Using SevenNet-l3i5+D3(BJ) in SevenNet, we obtained the volume per atom, elastic constant C33 and estimated Vickers hardness of 8 crystals that contain phosphorus. The table shows them.

```
crystal      structure  volume per atom (Å³)  C33 (GPa)  estimated Vickers hardness (GPa)
AlIn3Sb2P2         R3m                  28.4       93.0                               2.8
In2AsP           P-4m2                  27.0       90.7                               4.2
Al2In3As3P2        R3m                  25.1      113.6                               4.5
Al3In2P5           R3m                  22.1      147.9                               5.2
AlInP2           I-42d                  22.8       99.4                               5.3
Al2AsP           P-4m2                  21.4      121.0                               5.5
Al4GaAsP4          I-4                  20.7      122.4                               5.9
Al4GaP5            I-4                  20.2      126.2                               6.3
```

Volume per atom and estimated Vickers hardness mostly run in opposite directions. A larger volume per atom usually comes with a lower estimated Vickers hardness. An exception is AlInP2. Its volume per atom of 22.8 Å³ is larger than the 22.1 Å³ of Al3In2P5. Its estimated Vickers hardness of 5.3 GPa is higher than the 5.2 GPa of Al3In2P5. The volume per atom ranges from 20.2 Å³ for Al4GaP5 to 28.4 Å³ for AlIn3Sb2P2. On average, the volume per atom is 25.1 Å³ for the 5 crystals that contain indium. For the rest, it is 20.8 Å³.